# Computed change in volume per atom and distance to the site's neighbours of selected point defects in crystals that contain lithium

This table contains calculated values of change in volume per atom and distance to the site's neighbours for 12 point defects in crystals that contain lithium. All calculations were done in UPET using PET-OMat-S.

| crystal | crystal structure | defect | change in volume (%) | mean distance to neighbours (Å) |
|---|---|---|---|---|
| NaLiNb2O6 | R3 | W-doped, cell of 40 atoms | -0.49 | 1.882 |
| LiSi2N3 | Cmc2_1 | In-doped, cell of 36 atoms | 4.24 | 2.090 |
| LiI | wurtzite | Te-doped, cell of 36 atoms | 0.29 | 2.673 |
| LiAl2Rh | Heusler | Si-doped, cell of 32 atoms | -0.51 | 2.553 |
| Li2AuGe | F-43m | Pd-doped, cell of 32 atoms | -1.06 | 2.648 |
| LiO | P6_3/mmc | Co-doped, cell of 72 atoms | 0.10 | 2.107 |
| Ba3LiN | P6_3/mmc | Al-doped, cell of 30 atoms | -2.75 | 4.114 |
| LiCl | rock salt | Pb-doped, cell of 32 atoms | 8.13 | 2.872 |
| NaLiSc2Te4 | P4/mmm | 12.5% Br | -0.76 | 3.030 |
| Li3Ga2 | R-3m | Sn-doped, cell of 35 atoms | 2.15 | 2.959 |
| Li3MnO2F2 | Cmmm | Ni-doped, cell of 32 atoms | -1.42 | 1.924 |
| Na4LiF5 | R-3m | Hg-doped, cell of 30 atoms | 4.90 | 2.563 |

- With 4.114 Å, Al-doped Ba3LiN has the largest distance to the site's neighbours in the table, while W-doped NaLiNb2O6 has the smallest, 1.882 Å.
- Comparing the change in volume per atom with the distance to the site's neighbours for these crystals gives no clear relation.
- Separating the 3 crystals that contain oxygen from the others gives mean distances to the site's neighbours of 1.971 Å and 2.834 Å, respectively.